For 17 crystals that contain iron, the table gives the density of states near the Fermi level and net spin moment per atom as calculated with rVV10 in VASP 6.6.1. Prior to these calculations, the structures were relaxed with PBEsol. Unlike the other columns, the mean atomic mass follows directly from the formula.

\begin{tabular}{lrrr}
\hline
crystal & mean atomic mass (u) & DOS within 0.2 eV of the Fermi level (states/eV per atom) & net moment per atom (μB) \\
\hline
Sr2AlFeO6 (P4/mmm) & 35.41 & 0.260 & 0.326 \\
FeGe (P2\_13) & 64.24 & 0.861 & 0.509 \\
Fe2Co3Ni2Pt (Pmmm) & 75.12 & 0.777 & 1.449 \\
Fe2Ni2PdPt3 (Pmmm) & 115.09 & 0.910 & 1.135 \\
FeNi (P4/mmm) & 57.27 & 0.647 & 1.539 \\
Fe3Pd (Fm-3m) & 68.49 & 1.032 & 2.120 \\
Sr2FeRuO6 (P4/mmm) & 42.81 & 0.487 & 0.419 \\
MnFe2Ni2Pt3 (Pmmm) & 108.66 & 0.890 & 1.395 \\
FeW3 (Fm-3m) & 151.84 & 0.578 & 0.438 \\
MnFe2Co3Ni2 (Pmmm) & 57.60 & 1.085 & 1.677 \\
Fe2CoNi (Heusler) & 57.33 & 1.502 & 1.924 \\
GaFe4Os2Sn (Amm2) & 99.03 & 0.997 & 1.144 \\
MnFe2Co (Cmmm) & 56.39 & 1.378 & 1.702 \\
Fe3Ni (Cu3Au type) & 56.56 & 1.450 & 1.477 \\
Sr2TiFeO6 (P4/mmm) & 37.49 & 0.199 & 0.331 \\
Fe2Ni2Pt3Ir (Pmmm) & 125.82 & 0.953 & 1.152 \\
Fe2Ni2CuPt3 (Pmmm) & 109.73 & 0.891 & 1.031 \\
\hline
\end{tabular}

Fe3Pd has the largest net spin moment per atom in the table (2.120 μB), and Sr2AlFeO6 has the smallest net spin moment per atom (0.326 μB). Where the density of states near the Fermi level is higher, the net spin moment per atom is mostly larger as well.

Against this tendency, Fe2Ni2PdPt3 has a higher density of states near the Fermi level than FeNi (0.910 states/eV per atom and 0.647 states/eV per atom) and still a smaller net spin moment per atom (1.135 μB and 1.539 μB). Averaged over the 3 crystals that contain oxygen, the net spin moment per atom is 0.359 μB. The remaining crystals average 1.335 μB.